# Table of band gap and ionisation energy, films that contain aluminium

The table lists band gap and ionisation energy for 10 films that contain aluminium. All values were calculated with r2SCAN in GPAW. These calculations start from structures relaxed with another method, PBEsol.

```
crystal           crystal structure                    film  band gap (eV)  ionisation energy (eV)
LiAlH4(110)                   P-43m                  11.3 Å           4.34                     7.5
AlGa2As2P(010)                 Imm2                  17.8 Å           1.19                     5.4
AlP(10-10)                 wurtzite                   6.7 Å           2.12                     6.0
Al2GaIn2P5(010)                  Cm                   6.0 Å           0.83                     5.7
GaAlAs2(11-20)                  R3m                   6.0 Å           0.50                     5.4
Al2GaInP4(010)                   Cm                   5.9 Å           0.77                     5.7
Al2AsP(11-20)                  P3m1                  11.8 Å           1.96                     5.8
AlGa2As3(11-20)                   –  8 Å, As at the surface           1.36                     5.4
Al3As2P(11-20)                 P3m1                   4.0 Å           2.34                     6.0
AlGa2AsP2(11-20)               P3m1                   3.9 Å           2.18                     5.9
```

The band gap is largest for LiAlH4(110) (4.34 eV) and smallest for GaAlAs2(11-20) (0.50 eV). Sorted by ionisation energy, the crystals show a mostly rising band gap. A crystal with a higher ionisation energy usually has a larger band gap. Compare Al2GaInP4(010) and AlGa2As3(11-20). For Al2GaInP4(010), the ionisation energy is 5.7 eV, for AlGa2As3(11-20) it is 5.4 eV. So the ionisation energy of Al2GaInP4(010) is higher. But the band gap of Al2GaInP4(010), 0.77 eV, is smaller than that of AlGa2As3(11-20), 1.36 eV. The crystals that contain gallium number 6. Their band gap is 1.14 eV on average, against 2.69 eV for the others.